Basal-plane Drude plasma energy, density and c-axis product of resistivity and mean free path of crystals of three elements

The following table contains calculated basal-plane Drude plasma energy, density and c-axis product of resistivity and mean free path for 9 crystals of three elements. The calculations used r2SCAN as implemented in the unnamed plane-wave code.

| crystal | structure | basal-plane Drude plasma energy (eV) | density (g/cm³) | c-axis product of resistivity and mean free path (×10⁻¹⁶ Ω m²) |
|---|---|---|---|---|
| NbSi2C3 | P3m1 | 2.9 | 4.397 | 18.19 |
| Sc2GaC2 | I4/mmm | 4.2 | 4.438 | 15.95 |
| YZrN2 | R-3m | 6.1 | 6.572 | 11.25 |
| Ti3Ru2Mo | P4/mmm | 5.9 | 8.238 | 13.76 |
| Ga4CuIr | I422 | 6.1 | 9.621 | 13.23 |
| InAu2Sb | P-6m2 | 6.6 | 11.441 | 15.67 |
| InAg2Au | P-6m2 | 7.2 | 11.610 | 12.41 |
| NiRhRu2 | P3m1 | 6.8 | 11.669 | 6.07 |
| CuPt4Ir | I422 | 2.9 | 18.814 | 7.91 |

Crystals with a higher density generally have a smaller c-axis product of resistivity and mean free path. Although InAu2Sb has a higher density than YZrN2 (11.441 g/cm³ and 6.572 g/cm³), its c-axis product of resistivity and mean free path of 15.67 ×10⁻¹⁶ Ω m² is larger than the 11.25 ×10⁻¹⁶ Ω m² of YZrN2. InAg2Au and NiRhRu2 differ little in density, 11.610 g/cm³ compared with 11.669 g/cm³, but considerably in c-axis product of resistivity and mean free path, 12.41 ×10⁻¹⁶ Ω m² compared with 6.07 ×10⁻¹⁶ Ω m². NbSi2C3 has the largest c-axis product of resistivity and mean free path in the table, 18.19 ×10⁻¹⁶ Ω m². The smallest value, 6.07 ×10⁻¹⁶ Ω m², belongs to NiRhRu2.